### Crystals that contain gallium: Debye temperature, elastic constant C12 and Young's modulus

So what we're looking at is Debye temperature, elastic constant C12 and Young's modulus for 17 crystals that contain gallium, all calculated with SevenNet-l3i5 in SevenNet. Calculations of this kind do not show whether all of these crystals can be made, and some of them exist only on paper.

| crystal | elastic Debye temperature (K) | C12 (GPa) | Young's modulus (GPa) |
|---|---|---|---|
| Al3GaO6 (R-3) | 783.49 | 128.35 | 270.2 |
| GaIrO4 (I4_1md) | 470.93 | 70.33 | 216.5 |
| Lu6AlGaO12 (R-3) | 409.22 | 104.84 | 188.4 |
| AlGa2InO6 (P-3m1) | 514.66 | 185.13 | 178.9 |
| GaIn3O6 (R-3) | 420.03 | 115.08 | 149.3 |
| MgGa3InCdO8 (R3m) | 451.16 | 107.04 | 148.5 |
| GaNi6Sn (P-6m2) | 350.97 | 143.87 | 145.3 |
| YSc2Ga2N5 (I-4m2) | 464.81 | 72.73 | 138.3 |
| GaB3Sb2P2 (R3m) | 420.84 | 69.70 | 135.3 |
| YGaIn2N4 (I-4) | 365.53 | 118.30 | 119.5 |
| GaAlP2 (P4/mmm) | 432.54 | 86.42 | 114.0 |
| AlGaCu (half-Heusler) | 277.39 | 76.61 | 65.8 |
| Al4GaSb3P2 (R3m) | 286.42 | 36.16 | 65.5 |
| ScGa3 (Cu3Au type) | 231.41 | 52.99 | 52.9 |
| Ga6InSb5P2 (R3m) | 214.51 | 29.45 | 51.2 |
| BaSr5GaBiO2 (P4/mmm) | 192.06 | 22.15 | 40.7 |
| GaCdBiTe (R3m) | 142.38 | 28.01 | 32.1 |

The elastic constant C12 spans from 22.15 GPa for BaSr5GaBiO2 up to 185.13 GPa for AlGa2InO6. There's a tendency here. Where the Young's modulus is higher, the elastic constant C12 is usually higher as well.

If you compare GaIrO4 with YGaIn2N4, it goes against the trend. GaIrO4 has the higher Young's modulus (216.5 GPa against 119.5 GPa), and still its elastic constant C12 (70.33 GPa) is lower than that of YGaIn2N4 (118.30 GPa). For the elastic constant C12, the 3 crystals that contain antimony give a mean of 45.10 GPa, and all the others a mean of 93.70 GPa.